Density of states near the Fermi level and maximum shift of a host atom of point defects in crystals that contain hafnium: Calculated Values

The table lists the density of states near the Fermi level and maximum shift of a host atom of 14 point defects in crystals that contain hafnium, calculated with r2SCAN in VASP 6.6.1.

| crystal | crystal structure | defect | DOS within 0.4 eV of the Fermi level (states/eV per atom) | max. shift of a host atom (Å) |
|---|---|---|---|---|
| HfSi | Pnma | Si interstitial, cell of 33 atoms | 0.31 | 0.32 |
| HfTaN2 | P-6m2 | N interstitial, cell of 37 atoms | 0.29 | 0.30 |
| MgHf2IN3 | P4/mmm | N vacancy (6-fold site), cell of 27 atoms | 0.22 | 0.24 |
| Hf5Ga3 | P6_3/mcm | Ga interstitial, cell of 33 atoms | 0.68 | 0.23 |
| Hf4CN3 | Pm-3m | N interstitial, cell of 33 atoms | 0.24 | 0.22 |
| HfTi3Ge4 | Pmmm | Ti vacancy (next to 8 Ge and 4 Ti), cell of 31 atoms | 0.53 | 0.18 |
| ZrHfAl4C5 | R3m | C vacancy (site 1 of 5), cell of 32 atoms | 0.12 | 0.18 |
| Zr2Hf2TiN5 | C2/m | Hf vacancy, cell of 29 atoms | 0.25 | 0.16 |
| Hf2SnC | P6_3/mmc | Hf-on-Sn antisite, cell of 32 atoms | 0.40 | 0.06 |
| HfH2 | I4/mmm | H vacancy, cell of 23 atoms | 0.20 | 0.04 |
| Hf9Re4O3 | P6_3/mmc | Hf-on-Re antisite (next to 6 Hf and 6 Re), cell of 32 atoms | 0.54 | 0.04 |
| HfWCN | P3m1 | N vacancy, cell of 35 atoms | 0.39 | 0.03 |
| HfTaNbC3 | P3m1 | Hf-on-Nb antisite, cell of 24 atoms | 0.26 | 0.02 |
| HfMo2 | cubic Laves | Hf vacancy, cell of 23 atoms | 0.76 | 0.01 |

The maximum shift of a host atom ranges from 0.01 Å for the Hf vacancy in HfMo2 to 0.32 Å for the Si interstitial in HfSi. The maximum shift of a host atom and the density of states near the Fermi level vary here without an evident connection.